## Project table of crystals of two elements with density of states near the Fermi level and Fermi velocity

Below are calculated density of states near the Fermi level and Fermi velocity for 14 crystals of two elements. The method throughout is LDA, and the code is Quantum ESPRESSO. The crystal structures were relaxed beforehand with PBEsol, not with the method used for these values. The mean atomic mass column is taken from the formula, not from any of the runs.

```
crystal    structure  DOS within 0.2 eV of the Fermi level (states/eV per atom)  mean atomic mass (u)  mean Fermi velocity (×10⁵ m/s)
CuIr         WC type                                                      1.198                   128                           3.014
CoIr            R-3m                                                      1.382                   126                           4.071
Re3Mo          P-6m2                                                      1.022                   164                           4.088
ScZn2         I4/mmm                                                      0.745                    59                           4.374
CuW             Pmma                                                      0.607                   124                           4.603
WN       zinc blende                                                      0.916                    99                           4.693
ScCu2         I4/mmm                                                      0.393                    57                           4.972
NiTe2      CdI2 type                                                      0.530                   105                           6.139
ZrRu       CsCl type                                                      0.315                    96                           6.874
WMo2            Fmmm                                                      0.582                   125                           7.330
CaGe2           Cmmm                                                      0.371                    62                           7.612
NbN        rock salt                                                      0.477                    53                           8.478
HfN        rock salt                                                      0.301                    96                          10.997
AuSn            R-3m                                                      0.414                   158                          13.453
```

No crystal in the table has a density of states near the Fermi level above that of CoIr (1.382 states/eV per atom) or below that of HfN (0.301 states/eV per atom). If you sort by Fermi velocity, you will see the density of states near the Fermi level fall as the Fermi velocity rises for most of the crystals, though not for every one. An exception to watch for is WMo2. Its Fermi velocity of 7.330 ×10⁵ m/s is above the 4.972 ×10⁵ m/s of ScCu2, and still its density of states near the Fermi level (0.582 states/eV per atom) is higher than that of ScCu2 (0.393 states/eV per atom).